## Table of elastic constant C11, mean nearest-neighbour distance and Young's modulus for crystals of two elements

The following data cover 10 crystals of two elements. For each, the table gives the elastic constant C11, mean nearest-neighbour distance and Young's modulus, calculated with PBEsol in the unnamed plane-wave code.

| crystal | structure | C11 (GPa) | mean nearest-neighbour distance (Å) | Young's modulus (GPa) |
|---|---|---|---|---|
| WO3 | ReO3 type | 650.1 | 1.90 | 335.79 |
| Cr2N | P-31m | 521.3 | 1.90 | 404.40 |
| VMo | CsCl type | 412.6 | 2.63 | 207.86 |
| Ti2N | P-31m | 379.5 | 2.07 | 272.43 |
| NbSi2 | P6_222 | 373.5 | 2.57 | 354.27 |
| Ni3N4 | Fd-3m | 344.4 | 1.84 | 208.29 |
| Ni7Pd | Fm-3m | 305.0 | 2.50 | 261.90 |
| PdSe | P4_2/m | 144.6 | 2.43 | 60.58 |
| ScIn3 | Cu3Au type | 103.2 | 3.15 | 71.24 |
| Cr2Te3 | R-3 | 92.1 | 2.68 | 78.37 |

Of the crystals listed, WO3 has the highest elastic constant C11, at 650.1 GPa, and Cr2Te3 has the lowest elastic constant C11, at 92.1 GPa. Broadly, the elastic constant C11 follows the Young's modulus: a higher Young's modulus mostly goes with a higher elastic constant C11. Compare NbSi2 with VMo: the Young's modulus of NbSi2 is higher (354.27 GPa against 207.86 GPa), while its elastic constant C11 is lower (373.5 GPa against 412.6 GPa). This runs against the tendency.